# Calculated ionisation energy and minimum direct gap for single layers

The following table gives calculated values of ionisation energy and minimum direct gap for 17 single layers. All calculations used PBE0@PBE and were run in GPAW. Structural relaxation was carried out separately, with PBEsol, prior to these calculations.

```
crystal   ionisation energy (eV)  minimum direct gap (eV)
LiIO4                      10.21                     5.90
LiBrO4                     10.06                     6.76
LiClO4                      9.70                     9.43
InCl3                       9.57                     6.19
BiCl3                       8.72                     5.07
InBr3                       8.52                     5.00
CaHCl                       7.32                     5.92
NaInI4                      7.31                     3.26
GaSBr                       7.27                     3.17
NaAlI4                      6.89                     3.57
Al6Se5S                     6.80                     3.45
Sn3SO6                      6.58                     3.91
Sb4Se5S                     6.36                     2.27
ZrHfSe4                     6.22                     1.85
Ba3SO6                      5.95                     5.15
Sb2Te3                      5.35                     1.77
Sb2Te2Se                    5.31                     1.77
```

At one end of the ionisation energy range stands LiIO4 with 10.21 eV. At the other end stands Sb2Te2Se with 5.31 eV. The ionisation energy and the minimum direct gap tend to rise together: where the ionisation energy is higher, the minimum direct gap is usually larger too. An exception: NaInI4 has a higher ionisation energy than Ba3SO6 (7.31 eV and 5.95 eV), but the minimum direct gap of NaInI4, 3.26 eV, is smaller than that of Ba3SO6, 5.15 eV. Compare LiClO4 and InCl3. Their ionisation energies are close (9.70 eV and 9.57 eV), while their minimum direct gaps are not (9.43 eV and 6.19 eV). Averaged over the 3 crystals that contain lithium, the ionisation energy is 9.99 eV, compared with 7.01 eV for the remaining crystals.